**Density of states near the Fermi level, band gap, work function and mean nearest-neighbour distance of films with (11-20) faces that contain tellurium**

For 11 films with (11-20) faces that contain tellurium we computed the density of states near the Fermi level, band gap, work function and mean nearest-neighbour distance with PBEsol in VASP, and the results are collected in the table.

| crystal | crystal structure | film | DOS within 0.2 eV of the Fermi level (states/eV per atom) | band gap (eV) | work function (eV) | mean nearest-neighbour distance (Å) |
|---|---|---|---|---|---|---|
| NiTe(11-20) | NiAs type | 7.9 Å | 0.64 | 0.000 | 4.631 | 2.507 |
| Cr2SbTe(11-20) | P-6m2 | 4.0 Å | 0.59 | 0.000 | 4.556 | 2.652 |
| PdPtTe2(11-20) | P-3m1 | 10.5 Å | 0.59 | 0.000 | 4.659 | 2.676 |
| NiTe2(11-20) | CdI2 type | 9.6 Å | 0.57 | 0.000 | 4.695 | 2.473 |
| Ni3TeSe2(11-20) | – | 10 Å, Te at the surface | 0.53 | 0.000 | 4.590 | 2.347 |
| NiTeSe(11-20) | P3m1 | 9.2 Å | 0.51 | 0.000 | 4.814 | 2.364 |
| PtTe(11-20) | R-3m | 7.9 Å | 0.51 | 0.000 | 4.843 | 2.586 |
| MnPdTe2(11-20) | P-3m1 | 8.3 Å | 0.49 | 0.000 | 4.670 | 2.656 |
| PdTe2(11-20) | CdI2 type | 6.1 Å | 0.38 | 0.000 | 4.853 | 2.620 |
| PdTeSe(11-20) | P3m1 | 9.8 Å | 0.33 | 0.000 | 4.638 | 2.504 |
| AgSbTe2(11-20) | R-3m | 8.6 Å | 0.18 | 0.000 | 4.388 | 2.822 |

The mean nearest-neighbour distance does not follow the work function in any clear way across these crystals. The largest mean nearest-neighbour distance belongs to AgSbTe2(11-20) (2.822 Å), the smallest mean nearest-neighbour distance to Ni3TeSe2(11-20) (2.347 Å).